**Minimum direct gaps of crystals of three elements**

Using HSE06@PBE in GPAW, we obtained the minimum direct gaps of 10 crystals of three elements. The table shows them. All geometries had been optimized with r2SCAN+rVV10 before this work. The mean atomic mass comes from the chemical formula, not from the calculations.

| crystal | structure | mean atomic mass (u) | minimum direct gap (eV) |
|---|---|---|---|
| SnPbTe2 | Amm2 | 145 | 1.0 |
| CdPbTe2 | Cm | 144 | 1.5 |
| W2Te3S | Cm | 130 | 1.4 |
| PbICl | Pnma | 123 | 3.6 |
| ZnPbS2 | P3m1 | 84 | 2.2 |
| GeICl | Pnma | 78 | 3.2 |
| SnSeS | P6_3mc | 77 | 1.7 |
| MgSnS2 | P4/nmm | 52 | 1.7 |
| InB2N3 | Fmm2 | 30 | 4.2 |
| GaBN2 | P-62m | 27 | 3.6 |

A trend links the two properties. When the mean atomic mass is higher, the minimum direct gap is usually smaller. Compare PbICl with MgSnS2. The mean atomic mass of PbICl is higher, at 123 u against 52 u. But its minimum direct gap is larger, at 3.6 eV against 1.7 eV. GeICl and SnSeS nearly match in mean atomic mass: 78 u against 77 u. In minimum direct gap they do not: 3.2 eV against 1.7 eV.